For 10 crystals that contain niobium, the mean nearest-neighbour distance and Young's modulus were calculated with MACE-MPA-0 using MACE, and the results are given in the following table.

\begin{tabular}{lrrr}
\hline
crystal & structure & mean nearest-neighbour distance (Å) & Young's modulus (GPa) \\
\hline
Ta2Nb4C3N3 & Pc & 2.24 & 301 \\
TiNbSi4 & F222 & 2.57 & 299 \\
Ti3Nb3C2N4 & P3m1 & 2.15 & 356 \\
Nb2Cd2O7 & Fd-3m & 2.08 & 189 \\
RbKNb2O6 & P4mm & 2.11 & 56 \\
Nb2AsP & Pmm2 & 2.56 & 251 \\
TiNbCr2N2 & P4mm & 2.01 & 328 \\
TiNbN2 & P321 & 2.05 & 285 \\
TaNbP2 & C2/m & 2.47 & 167 \\
NbVC & P3m1 & 2.09 & 186 \\
\hline
\end{tabular}

The largest mean nearest-neighbour distance in the table was that of TiNbSi4 (2.57 Å), and the smallest was that of TiNbCr2N2 (2.01 Å). Knowing the mean nearest-neighbour distance of a crystal in this table gave little indication of its Young's modulus. The crystals RbKNb2O6 and NbVC had nearly the same mean nearest-neighbour distance (2.11 Å and 2.09 Å) but clearly different values of Young's modulus (56 GPa and 186 GPa).